# Crystals of space group Pm-3m: Debye temperature, volume per atom and density

The numbers below are calculated, not measured: Debye temperature, volume per atom and density for 6 crystals of space group Pm-3m, obtained with LAK in VASP 6.6.1.

| crystal | elastic Debye temperature (K) | volume per atom (Å³) | density (g/cm³) |
|---|---|---|---|
| Sc3InN4 | 742.1 | 12.034 | 5.27 |
| ScIn3N4 | 533.2 | 12.719 | 7.27 |
| Li4IBr3 | 242.4 | 23.079 | 3.55 |
| Li4I3Br | 204.4 | 26.806 | 3.78 |
| Ba4Se3S | 226.2 | 36.893 | 4.60 |
| Ba4TeSe3 | 206.0 | 39.912 | 4.75 |

Of all the entries, Li4I3Br has the lowest Debye temperature (204.4 K), while Sc3InN4 has the highest (742.1 K). Looking down the columns, crystals with a higher Debye temperature usually show a smaller volume per atom. For Ba4Se3S and Li4I3Br, the Debye temperature is 226.2 K and 204.4 K, and the volume per atom is 36.893 Å³ and 26.806 Å³. Here the crystal with the higher Debye temperature has the larger volume per atom, against the tendency.